## Calculated volume per atom and density of crystals of space group Pm-3m

Listed below are the volume per atom and density of 7 crystals of space group Pm-3m, as calculated with SCAN in GPAW 26.7.0. Unlike the other columns, the mean atomic mass was not calculated but taken from the formula.

```
crystal  volume per atom (Å³)  density (g/cm³)  mean atomic mass (u)
YB6                      9.70              3.8                  22.0
YC6                      9.60              4.0                  23.0
MgZn3O4                  9.59              6.2                  35.6
K3SeF                   26.03              2.7                  43.1
Na3AuO                  18.61              5.0                  56.4
YAg3B                   17.50              8.0                  84.7
In                      27.30              7.0                 114.8
```

On the whole, volume per atom follows mean atomic mass: where the mean atomic mass is higher, the volume per atom tends to be larger. For MgZn3O4 and YB6 the tendency is reversed: mean atomic mass 35.6 u against 22.0 u, volume per atom 9.59 Å³ against 9.70 Å³, so MgZn3O4 has the higher mean atomic mass but the smaller volume per atom. Averaged over the 3 crystals that contain yttrium, the volume per atom is 12.27 Å³, against 20.38 Å³ for the rest.